Given: the gap between filled and empty levels and maximum atomic spin moment of 8 point defects in crystals that contain oxygen, as calculated with DD-r2SCANH in the unnamed plane-wave code. The geometries come from an earlier relaxation with another method, HSE06.

| crystal | crystal structure | defect | gap between filled and empty levels (eV) | max. spin moment of an atom (μB) |
|---|---|---|---|---|
| ZrSiO4 | I4_1/amd | B-doped, cell of 48 atoms | 2.03 | 0.2 |
| MgVO3 | Cmcm | S-doped, cell of 40 atoms | 4.87 | 1.0 |
| HfSiO4 | I4_1/amd | Rh-doped, cell of 48 atoms | 3.15 | 0.7 |
| GeO2 | P3_121 | Li-doped, cell of 27 atoms | 4.05 | 0.8 |
| LuVO4 | I4_1/amd | 4.17% P | 2.46 | 0.4 |
| HfNb3O6 | R-3 | As-doped, cell of 40 atoms | 1.26 | 0.2 |
| Y2Si2O7 | C2/m | Fe-doped, cell of 33 atoms | 3.69 | 3.5 |
| Ca2Ga2O5 | Ima2 | P-doped, cell of 36 atoms | 3.22 | 0.4 |

As a tendency, the maximum atomic spin moment is larger where the gap between filled and empty levels is larger. The tendency does not hold for S-doped MgVO3 against Fe-doped Y2Si2O7. With a gap between filled and empty levels of 4.87 eV against 3.69 eV, S-doped MgVO3 still has a maximum atomic spin moment of 1.0 μB, which is smaller than the 3.5 μB of Fe-doped Y2Si2O7. At 4.87 eV, the gap between filled and empty levels of S-doped MgVO3 is the largest. At 1.26 eV, that of As-doped HfNb3O6 is the smallest.